Computed change in volume per atom, distance to the site's neighbours and gap between filled and empty levels of lanthanum-doped crystals

Using VASP 6.6.1 with PBEsol, we computed the change in volume per atom, distance to the site's neighbours and gap between filled and empty levels of 8 lanthanum-doped crystals. The results are listed in the table.

```
crystal    crystal structure                      defect  change in volume (%)  mean distance to neighbours (Å)  gap between filled and empty levels (eV)
YSb              zinc blende  La-doped, cell of 32 atoms                 0.833                           3.1117                                     1.298
YTaO4                   P2_1  La-doped, cell of 24 atoms                 1.601                           2.4148                                     2.889
BaH2                    Pnma  La-doped, cell of 24 atoms                −4.002                           2.4812                                     0.000
YAlO3                   Imma  La-doped, cell of 40 atoms                 0.990                           2.4180                                     4.269
MgZn2Te3                P3m1  La-doped, cell of 24 atoms                 3.296                           3.0504                                     0.000
ZrO2                P4_2/nmc  La-doped, cell of 24 atoms                 4.757                           2.3804                                     0.000
Sc2Si2O7               Fd-3m  La-doped, cell of 44 atoms                 3.313                           2.2686                                     3.932
ZrHf2SnO8               Pmmm  La-doped, cell of 24 atoms                 4.648                           2.2976                                     0.000
```

I looked for a link between gap between filled and empty levels and change in volume per atom but found none that was clear in these data. For the 3 crystals that contain yttrium, the mean gap between filled and empty levels came to 2.819 eV, compared with 0.786 eV for all the others.